Crystals of space group Imm2: band gap and formation energy

The table lists the calculated band gap and formation energy of 18 crystals of space group Imm2, obtained with r2SCAN in GPAW 26.7.0. Unlike the other quantities, the mean atomic mass is taken from the formula rather than calculated.

\begin{tabular}{lrrr}
\hline
crystal & band gap (eV) & formation energy (eV/atom) & mean atomic mass (u) \\
\hline
Rb2Al2As2O7 & 3.98 & -2.2725 & 37.4 \\
CrW2MoO12 & 0.37 & -1.9909 & 44.2 \\
Cd2SiH2O5 & 2.73 & -1.6668 & 33.5 \\
YScAlN3 & 0.97 & -1.6391 & 33.8 \\
Hf3VN4 & 0.00 & -1.6110 & 80.3 \\
Sc3AlInN5 & 1.27 & -1.4802 & 34.7 \\
Ti3Nb2C2N3 & 0.00 & -1.3405 & 39.5 \\
Ti2Ta2NbC5 & 0.00 & -0.8864 & 61.1 \\
TaCrN2 & 0.00 & -0.8532 & 65.2 \\
Al2GaAsP2 & 1.80 & -0.6382 & 43.4 \\
TiRuMo2N2 & 0.00 & -0.5327 & 61.5 \\
ZrTa2W2C5 & 0.00 & -0.4273 & 88.1 \\
ZrHfW2Mo2 & 0.00 & -0.1538 & 138.2 \\
GeSb2Te3Se & 0.00 & -0.0538 & 111.1 \\
SrSn6N8 & 1.96 & 0.0599 & 60.8 \\
Si4GeSn & 0.37 & 0.0644 & 50.6 \\
Ge9Pb & 0.00 & 0.0680 & 86.1 \\
InB2Sb3 & 0.00 & 0.2925 & 83.6 \\
\hline
\end{tabular}

Of the crystals listed, InB2Sb3 has the highest formation energy (0.2925 eV/atom) and Rb2Al2As2O7 the lowest formation energy (-2.2725 eV/atom). Formation energy and mean atomic mass tend to rise together, a higher formation energy mostly going with a higher mean atomic mass. Al2GaAsP2 departs from this: its formation energy is higher than that of Hf3VN4 (-0.6382 eV/atom against -1.6110 eV/atom), yet its mean atomic mass is lower (43.4 u against 80.3 u).